In the following table I have gathered the mean nearest-neighbour distance, energy above the bulk, minimum direct gap and effective electron mass of 6 sheets that contain bismuth, which were obtained from r2SCAN+D3(BJ) calculations carried out in GPAW.

<table>
<tr><th>crystal</th><th>form</th><th>mean nearest-neighbour distance (Å)</th><th>energy above the bulk (J/m²)</th><th>minimum direct gap (eV)</th><th>electron mass (mₑ)</th></tr>
<tr><td>BiTeI</td><td>single layer</td><td>3.117</td><td>0.239</td><td>2.22</td><td>0.210</td></tr>
<tr><td>Bi2Te3</td><td>2 layers</td><td>3.093</td><td>0.316</td><td>0.88</td><td>0.101</td></tr>
<tr><td>BiTeCl</td><td>2 layers</td><td>2.966</td><td>0.303</td><td>1.42</td><td>0.179</td></tr>
<tr><td>BiSbTeSe2</td><td>2 layers</td><td>2.897</td><td>0.330</td><td>0.92</td><td>0.111</td></tr>
<tr><td>Bi2Se3</td><td>2 layers</td><td>2.894</td><td>0.312</td><td>0.84</td><td>0.120</td></tr>
<tr><td>BiClO</td><td>single layer</td><td>2.558</td><td>0.414</td><td>3.97</td><td>0.288</td></tr>
</table>

At 0.288 mₑ, the effective electron mass of BiClO is the largest in the table, whereas Bi2Te3 has the smallest effective electron mass, with 0.101 mₑ. In most cases, the crystals with a larger minimum direct gap are also the ones whose effective electron mass is larger, so the two properties tend to rise together. Bi2Te3 does not follow this trend, however: its minimum direct gap is larger than that of Bi2Se3 (0.88 eV against 0.84 eV), yet its effective electron mass, 0.101 mₑ, is smaller than the 0.120 mₑ of Bi2Se3.